## Table of density, volume per atom and maximum zone-centre phonon frequency without LO shift for crystals of space group P6/mmm

In SevenNet, we ran SevenNet-l3i5 calculations on 15 crystals of space group P6/mmm. The table holds the resulting density, volume per atom and maximum zone-centre phonon frequency without LO shift. Keep in mind that the mean atomic mass is given by the formula. It is not an output of the calculations.

```
crystal,density (g/cm³),mean atomic mass (u),volume per atom (Å³),"max. phonon at Γ, no LO shift (cm⁻¹)"
TiAl6Co6,5.6,43,12.8,432
ScB2,3.7,22,10.1,569
FePdSn2,8.3,100,19.9,248
PtPb,13.8,201,24.1,169
ZrRu3B2,9.0,69,12.8,622
MgBi2,8.0,147,30.6,43
InNi3Sn2,8.3,88,17.6,229
LaFe3Si2,6.8,60,14.7,378
LaZn3Si2,5.9,65,18.5,315
NbMoB4,7.1,39,9.1,753
MgGa6Co6,7.6,61,13.3,309
SrHfCu10,8.4,75,14.8,298
FeCoSn2,8.3,88,17.6,236
NaLaPd10,9.1,102,18.7,250
Cs2Zn3N2O,3.6,63,29.3,759
```

The highest maximum zone-centre phonon frequency without LO shift in the table belongs to Cs2Zn3N2O and the lowest maximum zone-centre phonon frequency without LO shift to MgBi2. In most cases, the crystals whose maximum zone-centre phonon frequency without LO shift is higher are those whose mean atomic mass is lower. ZrRu3B2 and LaFe3Si2 go against this tendency. The maximum zone-centre phonon frequency without LO shift is 622 cm⁻¹ for ZrRu3B2 and 378 cm⁻¹ for LaFe3Si2, so it is higher for ZrRu3B2, but the mean atomic mass of ZrRu3B2 is higher: 69 u compared with 60 u. If you split the table into the 3 crystals that contain boron and the rest, the mean maximum zone-centre phonon frequency without LO shift is 648 cm⁻¹ for the first group and 306 cm⁻¹ for the second.